This brief collects calculated values of defect formation energy and density of states near the Fermi level for 16 point defects in crystals that contain aluminium. All calculations were done with r2SCAN in VASP.

```
crystal        crystal structure                                                defect  defect formation energy (eV)  DOS within 0.4 eV of the Fermi level (states/eV per atom)
AlInIr6                   P4/mmm                   Ir-on-Al antisite, cell of 32 atoms                           0.8                                                      0.848
AlP                    NiAs type                      H interstitial, cell of 49 atoms                           0.9                                                      0.085
ThAlRh                     P-62m  Rh vacancy (next to 6 Al and 3 Th), cell of 26 atoms                           3.6                                                      0.653
ZrAl3                     I4/mmm            Al vacancy (site 1 of 3), cell of 39 atoms                           2.1                                                      0.301
Zr2Al3Au                    R-3m                   Al-on-Au antisite, cell of 48 atoms                           0.4                                                      0.631
AlCu3Ag3Sn                    Pm                          Al vacancy, cell of 31 atoms                           1.6                                                      0.281
Nb3Al                      Pm-3n                   Nb-on-Al antisite, cell of 32 atoms                           0.7                                                      1.072
Ti4Al2WC3                    R3m                           W vacancy, cell of 39 atoms                           2.7                                                      0.335
Th3Al2                    P4/mbm                     Th interstitial, cell of 31 atoms                           2.8                                                      0.962
CrAl                      P4/nmm                      H interstitial, cell of 33 atoms                           0.2                                                      0.454
La2Al2I                 P6_3/mmc                   La-on-Al antisite, cell of 30 atoms                           2.8                                                      0.446
Ti2Al2NiCu2Ir              P-4m2     Ni-on-Cu antisite (site 2 of 2), cell of 32 atoms                          -0.5                                                      0.555
La3AlO                     Pm-3m                      H interstitial, cell of 41 atoms                          -0.2                                                      0.648
BaAl2                cubic Laves                          Ba vacancy, cell of 23 atoms                           1.4                                                      0.501
Al2Pt               antifluorite                   Al-on-Pt antisite, cell of 48 atoms                           0.0                                                      0.354
ThAl3                   P6_3/mmc                   Th-on-Al antisite, cell of 24 atoms                           1.6                                                      0.515
```

At 3.6 eV, the defect formation energy of the Rh vacancy in ThAlRh is the highest in the set. At the other end is the Ni-on-Cu antisite in Ti2Al2NiCu2Ir, with -0.5 eV. Knowing the density of states near the Fermi level of a crystal here says little about its defect formation energy. The crystals the H interstitial in CrAl and the La-on-Al antisite in La2Al2I have nearly the same density of states near the Fermi level (0.454 states/eV per atom and 0.446 states/eV per atom), but clearly different values of the defect formation energy: 0.2 eV and 2.8 eV.